Here 14 crystals that contain carbon are compared by their Poisson's ratio and Debye temperature, each value calculated with MACE-MPA-0 as implemented in MACE 0.3.16.

```
crystal     structure  Poisson's ratio  elastic Debye temperature (K)
Si3Sn2C5          R3m            0.260                         484.50
TaWSiC            R3m            0.350                         296.89
ZrTi5C2N2          C2            0.291                         620.75
NbSi3C4         P-4m2            0.323                         622.02
AuPd5C2            C2            0.393                         226.29
VSi3C4           P3m1            0.276                         815.48
Hf2NbAl3C6         C2            0.277                         547.20
Si5GeSnC5        P3m1            0.278                         595.09
Zr4HfCN4          R3m            0.260                         607.74
TiNb4CN4         P3m1            0.340                         603.52
TiCrCN           Pmmm            0.260                         711.46
Hf3Ti2C5         Immm            0.201                         634.71
Ge2SnC            R3m            0.339                         294.96
Ti2RuC       P6_3/mmc            0.379                         382.04
```

The Poisson's ratio ranges from 0.201 for Hf3Ti2C5 up to 0.393 for AuPd5C2. If the rows are compared pairwise, the one with the higher Debye temperature usually has the lower Poisson's ratio. Against the tendency, NbSi3C4 combines a higher Debye temperature than Si3Sn2C5 (622.02 K against 484.50 K) with a Poisson's ratio that is higher (0.323 against 0.260). Both Zr4HfCN4 and TiNb4CN4 have close values of Debye temperature (607.74 K and 603.52 K), yet Zr4HfCN4 has a Poisson's ratio of 0.260 and TiNb4CN4 one of 0.340.